# Computed distance to the site's neighbours and change in volume per atom for a set of point defects in crystals that contain gallium

The table lists the calculated distance to the site's neighbours and change in volume per atom of 8 point defects in crystals that contain gallium. All values were obtained with PET-OMat-S in UPET.

| crystal | crystal structure | defect | mean distance to neighbours (Å) | change in volume (%) |
|---|---|---|---|---|
| GaIn5As6 | Pm | 16.7% Se | 2.7731 | 2.5 |
| GaAlN2 | P3m1 | 5.56% C | 1.9423 | 1.1 |
| GaP | wurtzite | Sn-doped, +0.75% biaxial strain in the (0001) plane, cell of 36 atoms | 2.5261 | 0.6 |
| Al2Ga2InAs5 | Imm2 | Sn-doped, cell of 30 atoms | 2.6625 | 1.9 |
| AlGa5Sb5As | Cm | 20% Sn | 2.8136 | 5.4 |
| GaInAsP | R3m | 14.3% Cd | 2.6319 | 1.2 |
| Ga4As3P | R3m | Sn-doped, cell of 32 atoms | 2.5858 | 1.7 |
| Ga2AsP | P-4m2 | 25% Se | 2.5789 | 1.6 |

The distance to the site's neighbours ranges from 1.9423 Å for GaAlN2 with 5.56% C to 2.8136 Å for AlGa5Sb5As with 20% Sn. The distance to the site's neighbours and the change in volume per atom tend to rise together: where the distance to the site's neighbours is larger, the change in volume per atom is mostly larger as well. Compared with GaAlN2 with 5.56% C, Sn-doped GaP has a larger distance to the site's neighbours (2.5261 Å against 1.9423 Å) but a change in volume per atom that is smaller (0.6 % against 1.1 %). This pair runs against the tendency.